For 11 crystals that contain oxygen, the volume per atom and bulk modulus were calculated with MACE-MPA-0 using MACE. The results are collected in the following table.

```
crystal	volume per atom (Å³)	bulk modulus (GPa)
ZrHfTaO6 (P-3m1)	10.89	262.09
Si3SnO8 (Pmmm)	9.23	245.53
Mg2SiO4 (spinel)	9.76	161.13
Sr2ZrHfO6 (P2_1/c)	14.13	152.30
W2SeO9 (Cmmm)	14.73	138.62
Ba3ZrNbSnO9 (Amm2)	14.94	119.58
Li2PtO2 (Immm)	10.93	100.73
La2SnPbO6 (R-3)	16.70	83.67
Ag3IO (Pm-3m)	19.83	68.22
MgFeS2O8 (C2/m)	12.06	63.63
AlPO4 (C222_1)	16.05	15.46
```

There is a general tendency for the volume per atom to be smaller in crystals with a higher bulk modulus. The tendency does not hold for Ba3ZrNbSnO9 and MgFeS2O8: with 119.58 GPa the bulk modulus of Ba3ZrNbSnO9 is higher than the 63.63 GPa of MgFeS2O8, while the volume per atom of Ba3ZrNbSnO9, 14.94 Å³, is larger than that of MgFeS2O8, 12.06 Å³.